Results for crystals of space group Cm: minimum optical phonon frequency, maximum zone-centre phonon frequency without LO shift and Poisson's ratio

Below you will find minimum optical phonon frequency, maximum zone-centre phonon frequency without LO shift and Poisson's ratio of 12 crystals of space group Cm. The numbers come from PET-MAD-S 1.6 calculations run in UPET. The mean atomic mass column is worked out from the formula and is not an output of the calculations.

| crystal | min. optical phonon at Γ (cm⁻¹) | max. phonon at Γ, no LO shift (cm⁻¹) | Poisson's ratio | mean atomic mass (u) |
|---|---|---|---|---|
| TaW2SiGe5 | 135.4 | 312.06 | 0.1754 | 104.4 |
| TaNb5N6 | 148.4 | 675.92 | 0.2046 | 60.8 |
| Ge9C | 74.5 | 602.22 | 0.2311 | 66.6 |
| Zr5HfC3N3 | 125.8 | 682.41 | 0.2384 | 59.4 |
| TiW2MoSi5 | 131.8 | 415.49 | 0.2386 | 72.4 |
| TaNb3Bi2As2 | 83.5 | 265.86 | 0.2549 | 128.4 |
| Sn8Pb2Te5Se5 | 21.8 | 144.06 | 0.2560 | 119.8 |
| Al5Sb2As2P | 63.0 | 402.64 | 0.2570 | 55.9 |
| Al2Ga3InP6 | 61.6 | 444.67 | 0.2575 | 47.0 |
| Si4Ge4PbC | 53.0 | 710.29 | 0.2575 | 62.2 |
| Mg2Zn2TeSe3 | 48.6 | 304.56 | 0.3167 | 68.0 |
| Ti2RuWO8 | 78.4 | 854.29 | 0.3268 | 42.4 |

Sorting by minimum optical phonon frequency mostly sorts by Poisson's ratio in reverse: crystals with a higher minimum optical phonon frequency generally show a lower Poisson's ratio. Compare Ti2RuWO8 with Sn8Pb2Te5Se5: Ti2RuWO8 has the higher minimum optical phonon frequency, 78.4 cm⁻¹ against 21.8 cm⁻¹, and still its Poisson's ratio is higher, 0.3268 against 0.2560.